The estimated Vickers hardness, Poisson's ratio and volume per atom shown for these 9 crystals that contain indium come from r2SCAN calculations run in the unnamed plane-wave code.

```json
[
  {"crystal": "AlGa3In2Sb6 (P3m1)", "estimated Vickers hardness (GPa)": 4.2, "Poisson's ratio": 0.2592, "volume per atom (Å³)": 31.1},
  {"crystal": "GaIn2Sb2As (Imm2)", "estimated Vickers hardness (GPa)": 4.0, "Poisson's ratio": 0.2738, "volume per atom (Å³)": 30.7},
  {"crystal": "In2AsP (Pm)", "estimated Vickers hardness (GPa)": 4.8, "Poisson's ratio": 0.2852, "volume per atom (Å³)": 27.1},
  {"crystal": "Al2GaInB2Sb6 (C2)", "estimated Vickers hardness (GPa)": 5.5, "Poisson's ratio": 0.2539, "volume per atom (Å³)": 26.2},
  {"crystal": "AlInAs2 (I-42d)", "estimated Vickers hardness (GPa)": 5.5, "Poisson's ratio": 0.2687, "volume per atom (Å³)": 25.4},
  {"crystal": "GaIn3P4 (Amm2)", "estimated Vickers hardness (GPa)": 5.8, "Poisson's ratio": 0.2740, "volume per atom (Å³)": 24.3},
  {"crystal": "Al2In2AsP3 (Cmm2)", "estimated Vickers hardness (GPa)": 6.1, "Poisson's ratio": 0.2747, "volume per atom (Å³)": 23.6},
  {"crystal": "Ga3InP4 (P3m1)", "estimated Vickers hardness (GPa)": 7.4, "Poisson's ratio": 0.2481, "volume per atom (Å³)": 21.6},
  {"crystal": "AlIn3N4 (Pm)", "estimated Vickers hardness (GPa)": 10.4, "Poisson's ratio": 0.3064, "volume per atom (Å³)": 14.2}
]
```

Across these crystals, the Poisson's ratio gives no clear guide to the volume per atom. A mean Poisson's ratio of 0.2618 holds for the 5 crystals that contain gallium, and one of 0.2838 for the others. The Poisson's ratio hardly separates GaIn2Sb2As from Al2In2AsP3 (0.2738 against 0.2747), while the volume per atom does (30.7 Å³ against 23.6 Å³). At 0.3064, the Poisson's ratio of AlIn3N4 is the highest in the table. That of Ga3InP4, at 0.2481, is the lowest.